Calculated electron affinity, band gap and ionisation energy for films that contain oxygen

The table below lists the electron affinity, band gap and ionisation energy of 10 films that contain oxygen, all calculated with HSE06@PBE in GPAW. All structures come from an earlier relaxation with PBEsol.

```
crystal,crystal structure,film,electron affinity (eV),band gap (eV),ionisation energy (eV)
LiInO2(100),I4_1/amd,4.3 Å,3.39,3.2,6.59
Li2SnO3(100),Cmc2_1,5.0 Å,3.38,4.1,7.51
Li2ZnGeO4(010),C2/m,5.8 Å,3.21,4.5,7.68
TaAlO4(010),C2/c,15.0 Å,3.18,5.0,8.22
NbGaO4(001),C2/m,12.6 Å,2.75,5.4,8.10
Lu2O3(0001),P-3m1,11.4 Å,2.37,5.6,8.01
MgGe3SnO8(100),–,"10 Å, Sn at the surface",2.33,4.6,6.89
MgO(10-10),–,"14 Å, Mg at the surface",2.27,4.5,6.78
Y2SO2(11-20),P-3m1,7.5 Å,1.54,3.8,5.30
LaYO3(11-20),P-3m1,5.7 Å,1.21,3.8,5.02
```

Band gap and ionisation energy tend to move together here. The crystals with a larger band gap mostly show a higher ionisation energy. Compare Lu2O3(0001) and TaAlO4(010): Lu2O3(0001) has a band gap of 5.6 eV and TaAlO4(010) one of 5.0 eV, so Lu2O3(0001) has the larger band gap. Its ionisation energy is lower, though: 8.01 eV for Lu2O3(0001), 8.22 eV for TaAlO4(010). 3 of the crystals contain lithium. Their band gap averages 3.9 eV, while the others come to 4.7 eV. The largest band gap belongs to Lu2O3(0001) (5.6 eV), the smallest to LiInO2(100) (3.2 eV).